The table holds 7 point defects in crystals that contain nitrogen with their gap between filled and empty levels and maximum atomic spin moment, all calculated with HSE06@PBE using GPAW 26.7.0. Geometries: relaxed earlier with PBE, then kept fixed for these calculations.

| crystal | crystal structure | defect | gap between filled and empty levels (eV) | max. spin moment of an atom (μB) |
|---|---|---|---|---|
| Ge3N4 | P31c | C-doped, cell of 28 atoms | 2.5 | 0.25 |
| Si4GeSnN8 | Pm | C-doped, cell of 28 atoms | 2.1 | 0.23 |
| Mg2GeSnN4 | Pc | 12.5% C | 1.4 | 0.22 |
| Si3N4 | P31c | N-on-Si antisite (site 2 of 2), cell of 28 atoms | 1.6 | 0.20 |
| BN | – | 11.1% C, sheet | 1.7 | 0.18 |
| GaAlN2 | P3m1 | Al interstitial, cell of 37 atoms | 1.0 | 0.15 |
| AlBN2 | P3m1 | Pb-doped, cell of 36 atoms | 1.1 | 0.15 |

Averaged over the 3 crystals that contain germanium, the maximum atomic spin moment is 0.23 μB. For the rest it is 0.17 μB. I see a tendency for the gap between filled and empty levels to be larger where the maximum atomic spin moment is larger. Compare Mg2GeSnN4 with 12.5% C and BN with 11.1% C. The maximum atomic spin moment of Mg2GeSnN4 with 12.5% C is larger (0.22 μB against 0.18 μB), and still its gap between filled and empty levels is smaller (1.4 eV against 1.7 eV).